Crystals that contain zinc, calculated minimum direct gaps

The minimum direct gaps given here for 7 crystals that contain zinc were calculated, with rVV10 as the method and VASP as the code. The relaxation of the structures was carried out with PBEsol, before the calculations reported here. Unlike the other columns, the mean atomic mass is simply worked out from the formula.

```
crystal	minimum direct gap (eV)	mean atomic mass (u)
Zn3Hg2S5 (R3m)	0.3	76
MgZnSe2 (P6_3mc)	1.5	62
ZnCdSn2O6 (R3)	1.3	51
ZnGeSn2O6 (R3)	2.2	47
Zn2SnO4 (spinel)	0.4	45
MgZnSn2O6 (R3)	2.0	42
K2ZnCl2F2 (I4/mmm)	4.5	36
```

The largest minimum direct gap belongs to K2ZnCl2F2, at 4.5 eV. The smallest belongs to Zn3Hg2S5, at 0.3 eV. As a rule, the mean atomic mass tends to be lower where the minimum direct gap is larger. An example that does not fit is MgZnSe2, whose minimum direct gap (1.5 eV) is larger than that of Zn2SnO4 (0.4 eV), although its mean atomic mass (62 u) is higher than that of Zn2SnO4 (45 u).